## Results for crystals that contain nitrogen: density, effective electron mass and band gap

We calculated the density, effective electron mass and band gap of 7 crystals that contain nitrogen with r2SCAN, using VASP, and collect the results here.

```
crystal      structure  density (g/cm³)  electron mass (mₑ)  band gap (eV)
Si3N4            Fd-3m            4.032               0.383            4.0
Y2Br3N            Ibam            4.891               1.269            3.4
Hf3Ge3N8           P-6            7.042               0.330            2.0
Sc3Al2InN6          C2            5.051               0.493            1.7
ScInN2            Cmmm            6.438               0.202            1.5
Sc6AlInN8         C2/m            4.822               0.341            1.0
Mg3Zn3In4N8         C2            5.678               0.062            0.3
```

If you sort the crystals by effective electron mass, the band gap mostly increases along with it, though a few crystals break the pattern. Compare Y2Br3N and Si3N4. The effective electron mass is larger for Y2Br3N (1.269 mₑ against 0.383 mₑ), but the band gap of Y2Br3N is smaller (3.4 eV against 4.0 eV), contrary to the trend.